Crystals of two elements and their calculated volume per atom and elastic constant C44

The following table covers 15 crystals of two elements. Their volume per atom and elastic constant C44 are not measured values but results of PET-MAD-S 1.6 calculations that I carried out with UPET 0.3.1. Unlike the other columns, the mean atomic mass was not calculated but derived from the formula of each crystal.

```
crystal	structure	mean atomic mass (u)	volume per atom (Å³)	C44 (GPa)
SrBi3	Cu3Au type	178.6	32.149	16.1
HgSe	zinc blende	139.8	29.814	20.1
Ge5Pb3	P3m1	123.1	28.859	1.2
GeTe	R3m	100.1	27.849	31.6
CaCl2	fluorite	37.0	25.067	6.7
Zr5As4	P6_3/mcm	84.0	18.978	57.0
Nb8Au	I4/mmm	104.5	18.098	37.5
HfS	WC type	105.3	17.067	140.0
Sn3N4	P6_3/m	58.9	16.752	31.1
Ti3Cu	Pm-3n	51.8	15.363	57.3
ZnPt3	Cu3Au type	162.7	14.774	96.7
SiO2	P4_12_12	20.0	14.366	71.5
ZnO	wurtzite	40.7	11.802	37.5
GaN	zinc blende	41.9	11.374	159.2
SiO2	I4_1/amd	20.0	8.505	173.4
```

At 173.4 GPa, the elastic constant C44 of SiO2 (I4_1/amd) is the highest in the set. The lowest elastic constant C44 belongs to Ge5Pb3, with 1.2 GPa. Crystals with a larger volume per atom mostly have a lower elastic constant C44. HfS does not fit this tendency: its volume per atom is larger than that of ZnO (17.067 Å³ against 11.802 Å³), yet its elastic constant C44 is higher (140.0 GPa against 37.5 GPa). HfS and Sn3N4 are almost alike in volume per atom, at 17.067 Å³ and 16.752 Å³, while their elastic constant C44 differs clearly, being 140.0 GPa for HfS and 31.1 GPa for Sn3N4.